Calculated maximum gap near the Fermi level, distance to the site's neighbours, substitution energy and change in volume per atom for point defects in crystals that contain lithium

The maximum gap near the Fermi level, distance to the site's neighbours, substitution energy and change in volume per atom given below for 9 point defects in crystals that contain lithium come from calculations with PBEsol in GPAW 26.7.0.

| crystal | crystal structure | defect | max. gap near the Fermi level (eV) | mean distance to neighbours (Å) | substitution energy (eV) | change in volume (%) |
|---|---|---|---|---|---|---|
| RbLiS | P4/nmm | Cl-doped, cell of 24 atoms | 1.08 | 2.6488 | 0.199 | 43.546 |
| CsLi2Cl3 | Cmcm | Cd-doped, cell of 24 atoms | 2.93 | 2.7341 | 3.584 | 6.739 |
| LiH | R-3m | Pb-doped, −2.4% biaxial strain in the (111) plane, cell of 32 atoms | 0.24 | 2.2646 | 4.714 | 6.322 |
| LiGa2AgTe4 | I-4 | K-doped, cell of 32 atoms | 1.06 | 3.1311 | −0.461 | 3.676 |
| LiAlS2 | P3m1 | Pb-doped, cell of 36 atoms | 2.12 | 2.8807 | 2.037 | 3.170 |
| Li2BrCl | Imma | I-doped, cell of 32 atoms | 4.58 | 2.7953 | 0.840 | 2.258 |
| LiBr | wurtzite | Na-doped, cell of 36 atoms | 4.71 | 2.7776 | 0.188 | 1.905 |
| CaLiP | P-62m | Zn-doped, cell of 27 atoms | 1.29 | 2.9536 | 1.651 | −0.650 |
| K3LiGe4 | Pnma | Na-doped, cell of 32 atoms | 0.97 | 3.7828 | 0.416 | −1.067 |

- At one end of the range sits Cl-doped RbLiS, whose change in volume per atom is 43.546 %, and at the other end sits Na-doped K3LiGe4, with −1.067 %.
- The distance to the site's neighbours and the change in volume per atom broadly move in opposite directions: a larger distance to the site's neighbours usually comes with a smaller change in volume per atom.
- K-doped LiGa2AgTe4 and Na-doped LiBr run against this tendency. Although the distance to the site's neighbours of K-doped LiGa2AgTe4 is larger, 3.1311 Å as against 2.7776 Å, its change in volume per atom (3.676 %) is larger than that of Na-doped LiBr (1.905 %).